A table of refractive index, density and formation energy for crystals of four elements

Using PBEsol in the unnamed plane-wave code, we obtained the refractive index, density and formation energy of 13 crystals of four elements. The table shows them.

```
crystal	long-wavelength refractive index	density (g/cm³)	formation energy (eV/atom)
ThZrTiO6 (Cm)	2.24	6.34	-3.49
BaSrZr2O6 (R3m)	2.18	5.81	-3.35
ThPbI5Br (Cc)	2.35	5.62	-1.23
YScNb2O8 (I-4)	2.30	5.42	-3.17
Th2Pb2IBr11 (P1)	2.13	5.32	-1.51
RbKNb2O6 (I4mm)	2.39	5.15	-2.56
Y2ScAlO6 (C2/m)	2.13	5.14	-3.47
HfSi3Ge2N8 (Cc)	2.24	5.09	-0.86
Mg2AlGa3O8 (Cm)	1.93	4.85	-2.40
Si3Ge2SnN8 (Cc)	2.21	4.53	-0.59
Mg2Al3GaO8 (Cm)	1.83	4.01	-2.78
Li3Al2GaO6 (Cm)	1.82	3.23	-2.29
Na3LiC2O6 (P-6m2)	1.53	2.24	-1.74
```

In most cases, a higher density goes with a higher refractive index. Compare BaSrZr2O6 with RbKNb2O6. The density of BaSrZr2O6 is higher, at 5.81 g/cm³ against 5.15 g/cm³. But its refractive index is lower, at 2.18 against 2.39. The mean refractive index is 1.86 among the 3 crystals that contain gallium and 2.17 among the remaining ones. The highest refractive index in the table belongs to RbKNb2O6 (2.39). The lowest refractive index belongs to Na3LiC2O6 (1.53).